Table of volume per atom, band gap and density for crystals that contain calcium

Each row is one of 12 crystals that contain calcium. The columns give the volume per atom, band gap and density. These were calculated in VASP with PBEsol.

\begin{tabular}{lrrrr}
\hline
crystal & structure & volume per atom (Å³) & band gap (eV) & density (g/cm³) \\
\hline
Ca2ZrSnO6 & R3m & 13.636 & 3.5 & 4.702 \\
CaHgF4 & Cmmm & 16.276 & 2.5 & 5.385 \\
CaTeO4 & P6\_222 & 18.339 & 2.4 & 3.496 \\
Ca2AuSb & Heusler & 25.330 & 0.2 & 6.537 \\
Ca2AgBiO4 & Pmc2\_1 & 14.432 & 0.0 & 6.630 \\
SrCaRu2O6 & I-42m & 11.590 & 0.0 & 6.101 \\
Ca6SiGeO2 & Fm-3m & 20.374 & 0.0 & 3.042 \\
Ca2MgNiO6 & P4/mmm & 10.931 & 0.0 & 3.937 \\
Ca6Ti2ZnCoO12 & R32 & 11.764 & 0.0 & 4.187 \\
BaCaSi4 & C222\_1 & 22.993 & 0.0 & 3.487 \\
CaTl2Sn & P4/mmm & 26.639 & 0.0 & 8.844 \\
CaHfPd10 & P6/mmm & 16.915 & 0.0 & 10.494 \\
\hline
\end{tabular}

The density varies without a clear pattern as the volume per atom changes. The density follows from two numbers: mean atomic mass and volume per atom. Take their ratio. With u and Å³, multiply by 1.6605 for g/cm³.

The 7 crystals that contain oxygen have a mean density of 4.585 g/cm³. The others have a mean of 6.949 g/cm³. The density ranges from 3.042 g/cm³ for Ca6SiGeO2 to 10.494 g/cm³ for CaHfPd10.

Whether all of these crystals can be made is not settled by these calculations. Some are only on paper.